The table lists 18 crystals that contain oxygen with their band gap and mean nearest-neighbour distance, all calculated with PBEsol in Quantum ESPRESSO 7.5.

```
crystal               band gap (eV)  mean nearest-neighbour distance (Å)
BaSrO2 (P-6m2)                 2.65                                2.615
Ca12BiSb3P2O3 (Fmm2)           0.95                                2.595
Na7LiO4 (P-43m)                2.15                                2.333
KCaZrBiO6 (F-43m)              1.53                                2.229
CdO (zinc blende)              0.00                                2.194
Ag4SO (P-43m)                  0.80                                2.088
BaCa2Ti3O9 (Cmmm)              1.82                                2.083
K2CuAuO4 (Amm2)                0.58                                2.056
Sr2NiWO6 (P4/mbm)              0.00                                2.042
NaTi2O4 (spinel)               0.00                                2.026
TaNbO4 (Pmmm)                  0.00                                2.006
NbV2WO8 (Imm2)                 0.00                                1.950
MgTa2O6 (Cmmm)                 2.56                                1.949
Hf2SiGeO8 (Pm)                 2.59                                1.901
NbVO4 (Pmma)                   0.00                                1.858
ZnSiO3 (Cm)                    1.06                                1.740
Be4SO3 (Imma)                  3.88                                1.695
CdH2O2 (Cm)                    1.54                                1.249
```

The largest mean nearest-neighbour distance in the set belongs to BaSrO2 at 2.615 Å, the smallest to CdH2O2 at 1.249 Å. There is no clear connection here between the band gap and the mean nearest-neighbour distance. The band gap is almost equal for KCaZrBiO6 (1.53 eV) and CdH2O2 (1.54 eV), but the mean nearest-neighbour distance is 2.229 Å for the first and 1.249 Å for the second.

PBEsol usually gives band gaps that are smaller than those measured.